For 10 crystals of three elements, the volume per atom and density were calculated at the PBEsol level in VASP. The results are tabulated below. Unlike the other columns, the mean atomic mass came directly from the composition.

\begin{tabular}{lrrrr}
\hline
crystal & structure & volume per atom (Å³) & density (g/cm³) & mean atomic mass (u) \\
\hline
PtRhMo2 & P3m1 & 14.83 & 13.710 & 122 \\
VWB2 & Amm2 & 9.58 & 11.108 & 64 \\
NbCo2Ru & Pmm2 & 12.48 & 10.373 & 78 \\
VWC2 & P-6m2 & 11.21 & 9.585 & 65 \\
Fe2Co3Ni3 & Pmc2\_1 & 10.55 & 9.141 & 58 \\
HgGeSe & P2\_1/m & 23.71 & 8.222 & 117 \\
Pb2TeSe & P-4m2 & 42.62 & 6.049 & 155 \\
GaFeO3 & cubic perovskite & 9.97 & 5.783 & 35 \\
LiNbO3 & Cmcm & 13.86 & 3.542 & 30 \\
VSi5C6 & P-4m2 & 10.52 & 3.464 & 22 \\
\hline
\end{tabular}

The upper end of the volume per atom range was 42.62 Å³, for Pb2TeSe. The lower end was 9.58 Å³, for VWB2. As a rule, where the volume per atom was larger, the mean atomic mass was higher too. The trend did not hold for LiNbO3 compared with VWB2. Although LiNbO3 had the larger volume per atom (13.86 Å³ versus 9.58 Å³), its mean atomic mass (30 u) was lower than that of VWB2 (64 u).